# Calculated mean nearest-neighbour distance and band gap for crystals that contain sulfur

This page collects the calculated mean nearest-neighbour distance and band gap of 6 crystals that contain sulfur, obtained with LDA+SOC in the unnamed plane-wave code. Unlike the other columns, the mean atomic mass is taken from the formula.

```
crystal         mean nearest-neighbour distance (Å)  mean atomic mass (u)  band gap (eV)
WS2 (P6_3/mmc)                               2.3870                 82.65          0.789
WSeS (P6_3mc)                                2.4296                 98.29          0.702
MoS2 (R3m)                                   2.3803                 53.36          0.676
MoSeS (P6_3mc)                               2.4229                 68.99          0.630
HfSeS (P6_3mc)                               2.5656                 96.51          0.000
SnSeS (P6_3mc)                               2.6890                 76.58          0.000
```

A larger band gap tends to go with a smaller mean nearest-neighbour distance. Compare WS2 and MoS2: the band gap of WS2 is larger (0.789 eV against 0.676 eV), but its mean nearest-neighbour distance is larger (2.3870 Å against 2.3803 Å).